**Selected crystals that contain ruthenium: calculated formation energy and density of states near the Fermi level**

This table contains calculated formation energy and density of states near the Fermi level for 9 crystals that contain ruthenium. Method: PBE. Code: ABINIT. The mean atomic mass is not a calculated result. It follows from the chemical formula.

\begin{tabular}{lrrr}
\hline
crystal & mean atomic mass (u) & formation energy (eV/atom) & DOS within 0.2 eV of the Fermi level (states/eV per atom) \\
\hline
Ag2AuRu (Pmm2) & 128 & 0.345 & 0.737 \\
Ru2BSb (P2\_1) & 84 & 0.194 & 0.704 \\
LuRu5 (P6/mmm) & 113 & 0.168 & 1.786 \\
Ru3W2 (R-3m) & 134 & 0.158 & 1.188 \\
TaNbIrRu5 (Pmm2) & 121 & -0.258 & 1.083 \\
Al3Ru2 (I4/mmm) & 57 & -0.684 & 0.265 \\
Ta2RuN3 (P-62m) & 84 & -0.727 & 0.434 \\
Ba2RuO4 (I4/mmm) & 63 & -1.999 & 0.458 \\
Sr2RuO4 (I4/mmm) & 49 & -2.078 & 0.472 \\
\hline
\end{tabular}

Of the crystals listed, LuRu5 has the highest density of states near the Fermi level (1.786 states/eV per atom) and Al3Ru2 the lowest (0.265 states/eV per atom). Crystals with a higher mean atomic mass tend to have a higher density of states near the Fermi level. The trend does not hold for Ag2AuRu relative to LuRu5: mean atomic mass 128 u against 113 u, density of states near the Fermi level 0.737 states/eV per atom against 1.786 states/eV per atom. The crystal with the higher mean atomic mass thus has the lower density of states near the Fermi level.